# Volume per atom and density of crystals that contain tungsten: calculated values

The table lists the volume per atom and density of 15 crystals that contain tungsten, which I calculated with revPBE in GPAW.

```
crystal         volume per atom (Å³)  density (g/cm³)
NbW2 (I4/mmm)                   16.8             15.2
WSiC (I4mm)                     12.5             10.0
HfWSi (I4mm)                    17.1             12.6
W2SiC (P-6m2)                   12.8             13.2
ZrWC2 (P-6m2)                   11.9             10.4
NbW2 (P-3m1)                    16.8             15.2
W2Ge (I4/mmm)                   15.8             15.5
TaW2 (I4/mmm)                   16.9             18.0
TiWC (P3m1)                     12.8             10.6
TaW3 (Fm-3m)                    16.7             18.2
W2SiGe (P-6m2)                  15.8             12.3
W2SiB (P-6m2)                   13.3             12.7
W2MoSi6 (C222)                  13.7              8.5
VWC2 (Pmm2)                     10.1             10.7
TaW3 (Pm-3n)                    17.1             17.8
```

- HfWSi and TaW2 are almost equal in volume per atom, at 17.1 Å³ and 16.9 Å³. Their densities, 12.6 g/cm³ and 18.0 g/cm³, are clearly apart.
- As a tendency, I see a higher density in the crystals whose volume per atom is larger.
- One exception is HfWSi: its volume per atom is larger than that of W2Ge (17.1 Å³ against 15.8 Å³), yet its density is lower (12.6 g/cm³ against 15.5 g/cm³).
- For reference, the density in g/cm³ equals 1.6605 times the mean atomic mass in u, divided by the volume per atom in Å³.
- The 5 crystals that contain carbon have a mean volume per atom of 12.0 Å³, the others one of 16.0 Å³.